Below are r2SCAN results for 8 films that contain phosphorus. The calculations were run in VASP and give the band gap, mean nearest-neighbour distance, density of states near the Fermi level and surface energy of each crystal.

| crystal | crystal structure | film | band gap (eV) | mean nearest-neighbour distance (Å) | DOS within 0.2 eV of the Fermi level (states/eV per atom) | surface energy (J/m²) |
|---|---|---|---|---|---|---|
| GaP(001) | rock salt | 7.6 Å | 0.00 | 2.52 | 0.51 | 0.5 |
| SrZrPI(11-20) | R3m | 6.1 Å | 0.00 | 2.78 | 0.62 | 0.6 |
| SrPd2BiP(110) | I4mm | 6.6 Å | 0.00 | 2.58 | 0.37 | 0.7 |
| HfCu2P2(0001) | P-3m1 | 6.1 Å | 0.00 | 2.30 | 0.22 | 0.7 |
| MoAsP(010) | Cmc2_1 | 17.2 Å | 0.00 | 2.37 | 0.26 | 1.1 |
| ZrNiP2(100) | P4/nmm | 5.4 Å | 0.00 | 2.37 | 0.60 | 1.7 |
| WP(001) | Pnma | 12.5 Å | 0.00 | 2.45 | 0.49 | 2.3 |
| CoWP(001) | Pnma | 13.4 Å | 0.00 | 2.24 | 0.59 | 2.6 |

In this table, the mean nearest-neighbour distance mostly falls as the surface energy rises. A few crystals may depart from this. WP(001) and HfCu2P2(0001) run against this trend. WP(001) has the higher surface energy (2.3 J/m² against 0.7 J/m²). Yet its mean nearest-neighbour distance is larger, at 2.45 Å against 2.30 Å. The surface energy of CoWP(001) is the highest in this set, at 2.6 J/m². At the other end, GaP(001) has a surface energy of 0.5 J/m².